### Mean nearest-neighbour distance, density and density of states near the Fermi level of crystals that contain tungsten

This table lists 10 crystals that contain tungsten. For each one it gives the mean nearest-neighbour distance, density and density of states near the Fermi level. All values were calculated with r2SCAN+SOC in the unnamed plane-wave code.

```
crystal   structure  mean nearest-neighbour distance (Å)  density (g/cm³)  DOS within 0.2 eV of the Fermi level (states/eV per atom)
ZrTiW2N2       Amm2                                 2.05           11.251                                                        0.6
WMoN           Imma                                 2.12           13.402                                                        0.5
WP2            C2/m                                 2.39            9.254                                                        0.3
Ta4W           I4/m                                 2.78           17.138                                                        1.0
W2MoSi6        Fmmm                                 2.59            8.708                                                        0.1
W2C           P-31m                                 2.10           16.873                                                        0.5
WMoSi4       P4/mmm                                 2.59            8.111                                                        0.1
NbAl2W5       P-4m2                                 2.57           14.142                                                        0.3
NbWC         P4/nmm                                 2.10           12.201                                                        0.5
Hf2TaWN2       P4mm                                 2.26           14.463                                                        0.8
```

Here's a pair worth a look. Density: 17.138 g/cm³ for Ta4W, 16.873 g/cm³ for W2C. Close. Density of states near the Fermi level: 1.0 states/eV per atom and 0.5 states/eV per atom. Not close. Now compare the density with the density of states near the Fermi level. A higher density mostly comes with a higher density of states near the Fermi level. But look at NbAl2W5 and ZrTiW2N2. NbAl2W5 has the higher density, 14.142 g/cm³ against 11.251 g/cm³. Yet its density of states near the Fermi level is lower: 0.3 states/eV per atom against 0.6 states/eV per atom. There are 3 crystals here that contain molybdenum. On average their density of states near the Fermi level is 0.2 states/eV per atom, against 0.6 states/eV per atom for the remaining ones.